Calculated maximum atomic spin moment and gap between filled and empty levels for point defects in crystals that contain oxygen

The table below lists the maximum atomic spin moment and gap between filled and empty levels of 17 point defects in crystals that contain oxygen, all calculated with B3LYP in VASP. The structures used here were not relaxed with the same method: they had been relaxed with r2SCAN beforehand.

```
crystal     crystal structure                                      defect  max. spin moment of an atom (μB)  gap between filled and empty levels (eV)
MnCO3                    R-3c                Mn vacancy, cell of 39 atoms                             4.578                                     0.584
Fe3PO7                    R3m          P-on-Fe antisite, cell of 33 atoms                             4.162                                     0.000
AlFeBi2O6                  R3                  Ti-doped, cell of 40 atoms                             4.115                                     0.552
BiFeO3                    R3c                  Ni-doped, cell of 30 atoms                             4.032                                     0.000
HfTiO4                  I-4m2                Hf vacancy, cell of 29 atoms                             1.234                                     1.336
BSbO4                I4_1/amd                                    12.5% Mo                             0.841                                     2.153
NbInO4                   P2/c                   W-doped, cell of 24 atoms                             0.796                                     1.553
LiTaO3                    R3c                  Pd-doped, cell of 40 atoms                             0.784                                     0.000
Y2Zr2O7                 Fd-3m                Zr vacancy, cell of 43 atoms                             0.598                                     0.000
ZnWO4                    P2/c                                     12.5% N                             0.568                                     2.326
HfTiAl4O10               Amm2                                       10% N                             0.556                                     0.920
NaO                     P-62m                   P-doped, cell of 36 atoms                             0.300                                     0.000
Nb4Ag2O11                 R3c                  Cl-doped, cell of 34 atoms                             0.206                                     0.392
AgReO4                 I4_1/a                  Mo-doped, cell of 24 atoms                             0.155                                     0.000
TaVO5                  P4/nmm                  Sn-doped, cell of 28 atoms                             0.082                                     0.000
K2TaNbO6                Fm-3m                 K vacancy, cell of 39 atoms                             0.050                                     0.000
YTaO4                   I-4m2  O vacancy (next to 2 Ta), cell of 29 atoms                             0.001                                     1.023
```

We looked for a link between the maximum atomic spin moment and the gap between filled and empty levels in this table and found none that is clear. Split the table into the 3 crystals that contain iron and the rest. The mean maximum atomic spin moment is 4.103 μB in the first group and 0.768 μB in the second. The maximum atomic spin moment is largest for the Mn vacancy in MnCO3, at 4.578 μB, and smallest for the O vacancy in YTaO4, at 0.001 μB. With a maximum atomic spin moment of 0.796 μB and 0.784 μB, W-doped NbInO4 and Pd-doped LiTaO3 are almost alike in this respect. Their gap between filled and empty levels is not: 1.553 eV against 0.000 eV.